# Films that contain tantalum compared by mean nearest-neighbour distance and surface energy

Each row gives the calculated mean nearest-neighbour distance and surface energy of one of 8 films that contain tantalum (PET-MAD-S 1.6, UPET 0.3.1).

```
crystal           crystal structure   film  mean nearest-neighbour distance (Å)  surface energy (J/m²)
TiTaSiGe(010)                    Cm  5.3 Å                                2.486                   1.77
TaWN2(100)                     Imm2  5.8 Å                                2.092                   2.42
ZrTaNb2N4(11-20)               P3m1  4.5 Å                                2.063                   2.66
HfTaNb2N4(11-20)               P3m1  6.0 Å                                2.103                   2.69
TaRuN(100)                   P4/nmm  7.6 Å                                2.114                   3.04
ScTaN2(11-20)              P6_3/mmc  4.6 Å                                2.043                   3.12
ZrTa2C3(10-10)                P-3m1  5.6 Å                                2.023                   3.84
HfTa2C3(10-10)                P-3m1  5.5 Å                                2.022                   3.98
```

The surface energy is highest for HfTa2C3(10-10), at 3.98 J/m², and lowest for TiTaSiGe(010), at 1.77 J/m². In most pairs of crystals, the one with the larger mean nearest-neighbour distance has the lower surface energy. TaRuN(100) goes against this: its mean nearest-neighbour distance is larger than that of TaWN2(100) (2.114 Å against 2.092 Å), yet its surface energy is higher (3.04 J/m² against 2.42 J/m²).